For 11 crystals of space group Pmm2 that contain selenium, the density and lattice parameter a were computed with CP2K 2026.2 using rev-vdW-DF2. The values are collected in the table below. Unlike the other columns, the mean atomic mass requires no calculation, since it is fixed by the formula.

\begin{tabular}{lrrr}
\hline
crystal & mean atomic mass (u) & density (g/cm³) & a (Å) \\
\hline
ZrW3Se8 & 106.2 & 8.03 & 3.39 \\
HfWMo2Se8 & 98.8 & 7.51 & 3.39 \\
W3MoSe8 & 106.6 & 8.42 & 3.32 \\
ZnHgTeSe & 118.1 & 6.59 & 4.34 \\
Nb2WMoSe8 & 91.4 & 7.01 & 3.39 \\
ZnCdTeSe & 96.1 & 5.43 & 4.33 \\
WMo3Se8 & 92.0 & 7.26 & 3.32 \\
Nb2MoSnSe8 & 86.0 & 6.12 & 3.48 \\
W3SnSe8 & 108.5 & 7.93 & 3.39 \\
TiNb2MoSe8 & 80.1 & 6.05 & 3.43 \\
TiW2MoSe8 & 95.3 & 7.43 & 3.35 \\
\hline
\end{tabular}

Similar as they are in lattice parameter a (3.39 Å for ZrW3Se8, 3.43 Å for TiNb2MoSe8), these two crystals are far apart in density (8.03 g/cm³ and 6.05 g/cm³). A larger lattice parameter a generally goes along with a lower density in this table. Counter to this trend, the lattice parameter a of ZrW3Se8 (3.39 Å) is larger than that of WMo3Se8 (3.32 Å), and yet the density of ZrW3Se8 (8.03 g/cm³) is higher than that of WMo3Se8 (7.26 g/cm³).